## Comparison of effective electron mass, density and effective hole mass across crystals of three elements

The following values of effective electron mass, density and effective hole mass were computed for 14 crystals of three elements. All calculations were performed with r2SCAN in VASP 6.6.1.

| crystal | structure | electron mass (mₑ) | density (g/cm³) | hole mass (mₑ) |
|---|---|---|---|---|
| AgNbO3 | R-3 | 1.813 | 6.12 | 2.28 |
| Sc5BN6 | R32 | 1.048 | 3.54 | 0.71 |
| ScAlN2 | Pca2_1 | 0.775 | 3.49 | 0.75 |
| LaAlO3 | R-3c | 0.713 | 6.53 | 1.63 |
| Zr3SnO8 | Immm | 0.671 | 5.66 | 1.86 |
| Ca4I5Br3 | Cm | 0.665 | 3.69 | 1.33 |
| Sr4H7F | P-43m | 0.579 | 3.13 | 0.48 |
| Si3SnC4 | P-43m | 0.504 | 4.50 | 0.60 |
| AlBiO3 | P-3m1 | 0.399 | 7.60 | 1.37 |
| BaSbH | R3m | 0.391 | 4.67 | 0.27 |
| AlTlTe2 | I4/mcm | 0.382 | 6.31 | 0.54 |
| YBi3Cl12 | Im-3m | 0.268 | 3.07 | 0.26 |
| Mg3Zn5Te8 | Pmm2 | 0.148 | 4.84 | 0.31 |
| Zn2TeSe | Pm | 0.120 | 5.49 | 0.25 |

The effective electron mass ranges from 0.120 mₑ for Zn2TeSe to 1.813 mₑ for AgNbO3. A tendency can be seen in the table: where the effective hole mass is larger, the effective electron mass is usually larger too.

Exceptions do occur. For Zr3SnO8, an effective hole mass of 1.86 mₑ is found together with an effective electron mass of 0.671 mₑ, and for Sc5BN6, an effective hole mass of 0.71 mₑ together with an effective electron mass of 1.048 mₑ. Thus Zr3SnO8 has the larger effective hole mass, but its effective electron mass is smaller. If the crystals that contain tellurium are taken separately, 3 in number, their mean effective electron mass is found to be 0.217 mₑ, compared with 0.711 mₑ for the remainder.